Below are 8 point defects in crystals that contain titanium with their change in volume per atom, substitution energy, maximum atomic spin moment and gap between filled and empty levels. Each value was computed in the unnamed plane-wave code at the HSE06 level.

| crystal | crystal structure | defect | change in volume (%) | substitution energy (eV) | max. spin moment of an atom (μB) | gap between filled and empty levels (eV) |
|---|---|---|---|---|---|---|
| PbTiO3 | P4mm | Sc-doped, cell of 40 atoms | -0.785 | -3.886 | 0.33 | 0.694 |
| Ti3Pb2O8 | C2/m | Sb-doped, cell of 26 atoms | 1.591 | 0.956 | 0.65 | 1.502 |
| BaTiS4 | C2/c | Nb-doped, cell of 48 atoms | 0.434 | 1.400 | 0.56 | 1.270 |
| TiO2 | rutile | Mo-doped, cell of 48 atoms | 0.664 | 4.208 | 1.17 | 1.472 |
| SrTiO3 | I4/mcm | Re-doped, cell of 40 atoms | 0.776 | 5.568 | 1.56 | 1.434 |
| Sr3Ti2O7 | I4/mmm | P-doped, cell of 48 atoms | 3.654 | 7.868 | 0.45 | 1.498 |
| Sr2TiO4 | I4/mmm | P-doped, cell of 35 atoms | 6.625 | 8.343 | 0.31 | 1.829 |
| BaTiO3 | R3m | Ge-doped, cell of 35 atoms | 7.197 | 9.579 | 0.68 | 1.744 |

A larger gap between filled and empty levels usually goes with a larger change in volume per atom in this table. Compare Sb-doped Ti3Pb2O8 and P-doped Sr3Ti2O7. Sb-doped Ti3Pb2O8 has the larger gap between filled and empty levels, 1.502 eV against 1.498 eV. Its change in volume per atom, 1.591 %, is still smaller than the 3.654 % of P-doped Sr3Ti2O7. Of all entries, P-doped Sr2TiO4 shows the largest gap between filled and empty levels, 1.829 eV. At the other end is Sc-doped PbTiO3, with 0.694 eV. All defects are taken as neutral. Defect energies refer to exchange of atoms with the pure elements.